Computed electronic permittivity and mean nearest-neighbour distance of crystals of space group P4/mmm that contain oxygen

Below are 10 crystals of space group P4/mmm that contain oxygen. For each one, the table shows the electronic permittivity and mean nearest-neighbour distance that come out of our PBEsol calculations in VASP.

| crystal | electronic relative permittivity | mean nearest-neighbour distance (Å) |
|---|---|---|
| SrZrSeO2 | 6.206 | 2.376 |
| Ba2ZrHfO6 | 4.837 | 2.253 |
| CeHfO4 | 6.669 | 2.226 |
| SrCaZr2O6 | 4.659 | 2.224 |
| Sr2ZrHfO6 | 4.535 | 2.222 |
| Li4SO | 3.663 | 2.172 |
| RbLiTa2O6 | 5.567 | 2.152 |
| Ba2TaGaO6 | 5.190 | 2.142 |
| La2ScAlO6 | 5.259 | 2.068 |
| SrNb2O6 | 6.092 | 2.043 |

SrZrSeO2 has the largest mean nearest-neighbour distance in the table, 2.376 Å, and SrNb2O6 has the smallest, 2.043 Å. Knowing the mean nearest-neighbour distance of a crystal here tells us little about its electronic permittivity. With 2.226 Å for CeHfO4 and 2.224 Å for SrCaZr2O6, the mean nearest-neighbour distance barely differs, yet we get 6.669 and 4.659 for the electronic permittivity.